Calculated formation energy, density of states near the Fermi level and lattice parameter a of crystals of space group Cmmm that contain nitrogen

For 6 crystals of space group Cmmm that contain nitrogen, the formation energy, density of states near the Fermi level and lattice parameter a below were calculated with r2SCAN-L in VASP 6.6.1.

```
crystal  formation energy (eV/atom)  DOS within 0.2 eV of the Fermi level (states/eV per atom)  a (Å)
Y3HfN4                      -1.9437                                                       0.14  6.778
Y3ZrN4                      -1.9327                                                       0.15  6.799
Y3TiN4                      -1.8026                                                       0.21  6.692
HfTi2N                      -1.0850                                                       0.45  4.600
HfW2N                       -0.3413                                                       0.69  4.613
HfMo2N                      -0.4899                                                       0.77  4.505
```

Of these, Y3ZrN4 has the largest lattice parameter a (6.799 Å) and HfMo2N the smallest lattice parameter a (4.505 Å). As a tendency, the density of states near the Fermi level is lower where the lattice parameter a is larger. Y3ZrN4 and Y3HfN4 go against it. Although the lattice parameter a of Y3ZrN4 (6.799 Å) is larger than that of Y3HfN4 (6.778 Å), its density of states near the Fermi level (0.15 states/eV per atom) is higher than the 0.14 states/eV per atom of Y3HfN4. Across Y3TiN4 6.692 Å, Y3ZrN4 6.799 Å, Y3HfN4 6.778 Å, where one element moves down its group, the lattice parameter a shows no steady trend. The 3 crystals that contain yttrium have a mean lattice parameter a of 6.756 Å, the others one of 4.573 Å.